This table holds calculated band gap, volume per atom and lattice parameter c for 7 crystals of space group I-42m that contain oxygen. The method was r2SCAN+SOC, and the program was the unnamed code.

| crystal | band gap (eV) | volume per atom (Å³) | c (Å) |
|---|---|---|---|
| Hf3TiO8 | 3.874 | 10.9 | 10.41 |
| K3VO4 | 4.185 | 20.1 | 10.27 |
| Na3VO4 | 4.325 | 14.7 | 9.47 |
| VAg3O4 | 0.826 | 15.2 | 9.81 |
| VCu3O4 | 0.416 | 11.5 | 8.93 |
| Hf3SnO8 | 4.456 | 11.2 | 10.49 |
| ZrHf3O8 | 5.043 | 11.1 | 10.42 |

Crystals with a larger lattice parameter c mostly have a larger band gap as well. Hf3TiO8 and Na3VO4 go against this tendency. The lattice parameter c of Hf3TiO8 is 10.41 Å and that of Na3VO4 is 9.47 Å, but the band gap of Hf3TiO8, 3.874 eV, is smaller than that of Na3VO4, 4.325 eV. ZrHf3O8 has the largest band gap in the table, 5.043 eV. The smallest belongs to VCu3O4, with 0.416 eV.